All of the numbers in the following table come from calculations with PET-OMat-S, run in UPET. They give the change in volume per atom and distance to the site's neighbours of 18 point defects in crystals that contain tungsten.

| crystal | crystal structure | defect | change in volume (%) | mean distance to neighbours (Å) |
|---|---|---|---|---|
| WSiC2 | R3m | 25% Fe | -2.637 | 1.992 |
| WB2 | P6_3/mmc | Mo-doped, cell of 48 atoms | -0.022 | 2.351 |
| MgW | Cmmm | Cd-doped, −1% biaxial strain in the (010) plane, cell of 36 atoms | 0.053 | 2.991 |
| WSnO5 | Cm | In-doped, cell of 42 atoms | 0.061 | 2.251 |
| TiAl6W | C2/m | Ge-doped, cell of 24 atoms | 0.080 | 2.814 |
| Hf2TaWC3 | R3m | Nb-doped, cell of 28 atoms | 0.145 | 2.257 |
| TaVWN3 | P-6 | 25% Nb | 0.178 | 2.162 |
| TaW2 | Fmmm | 4.17% Nb, −1.2% biaxial strain in the (001) plane | 0.246 | 2.972 |
| Nb2W3C2N3 | P3m1 | 12.5% Hf | 0.429 | 2.341 |
| Ir3W | P6_3/mmc | Nb-doped, cell of 24 atoms | 0.519 | 2.775 |
| HfWO5 | Pmma | Nb-doped, cell of 28 atoms | 1.354 | 1.993 |
| Li2ZrWO6 | R3 | Nb-doped, cell of 40 atoms | 1.460 | 2.016 |
| W3Si5Ge | Fmm2 | Zr-doped, cell of 27 atoms | 2.072 | 2.707 |
| Ti3Al2W3C4 | P-3m1 | 16.7% Hf | 2.077 | 2.228 |
| AlWMo2 | Heusler | 25% Hg | 2.124 | 2.795 |
| Re2WO9 | P4/mmm | 11.1% N | 2.789 | 1.937 |
| ZnWO4 | P2/c | Ag-doped, cell of 24 atoms | 3.791 | 2.264 |
| ReWO6 | Pmma | 8.33% As | 7.286 | 2.504 |

If we sort the table by distance to the site's neighbours, Cd-doped MgW comes out on top with 2.991 Å, and Re2WO9 with 11.1% N sits at the bottom with 1.937 Å. The change in volume per atom and the distance to the site's neighbours do not seem to follow each other in any clear way for the crystals listed. It can also help to split the table into groups. The 6 crystals that contain oxygen have a mean distance to the site's neighbours of 2.161 Å, while the rest have a mean of 2.532 Å.